### Density, formation energy and mean nearest-neighbour distance of crystals that contain chlorine

I calculated the density, formation energy and mean nearest-neighbour distance of 10 crystals that contain chlorine with PET-OMat-S. The program used was UPET 0.3.1. The results are collected in the table. The calculations did not produce the mean atomic mass. It was worked out from the formula.

\begin{tabular}{lrrrrr}
\hline
crystal & structure & density (g/cm³) & formation energy (eV/atom) & mean atomic mass (u) & mean nearest-neighbour distance (Å) \\
\hline
Sr2Zr2Sb3Cl3 & Amm2 & 4.427 & -1.201 & 82.9 & 2.86 \\
SnPbCl4 & Pmn2\_1 & 4.487 & -1.267 & 78.0 & 2.76 \\
Sr2CuI2Cl4 & I4/mmm & 3.404 & -1.648 & 70.5 & 2.61 \\
LiScAg2Cl6 & Fm-3m & 3.343 & -1.338 & 48.0 & 2.66 \\
RbKNaInCl6 & F-43m & 2.661 & -1.779 & 47.5 & 2.80 \\
Rb5H4Cl & I4/mmm & 2.219 & -0.500 & 46.7 & 2.93 \\
LiNbNCl & P-6m2 & 4.568 & -0.789 & 37.3 & 2.35 \\
Na2NiCl4 & Pbam & 2.700 & -1.430 & 35.2 & 2.52 \\
Na2AsH2Cl & Pm & 2.147 & -0.630 & 26.4 & 2.16 \\
ScH2Cl & P6/mmm & 2.511 & -1.025 & 20.6 & 2.16 \\
\hline
\end{tabular}

When the mean nearest-neighbour distance is larger, the mean atomic mass is usually higher too. One exception can be seen when Rb5H4Cl is compared with SnPbCl4. Rb5H4Cl has the larger mean nearest-neighbour distance, 2.93 Å against 2.76 Å. But its mean atomic mass is lower, 46.7 u against 78.0 u. Some of these crystals exist only on paper. Calculations like ours cannot show whether all of them can be made.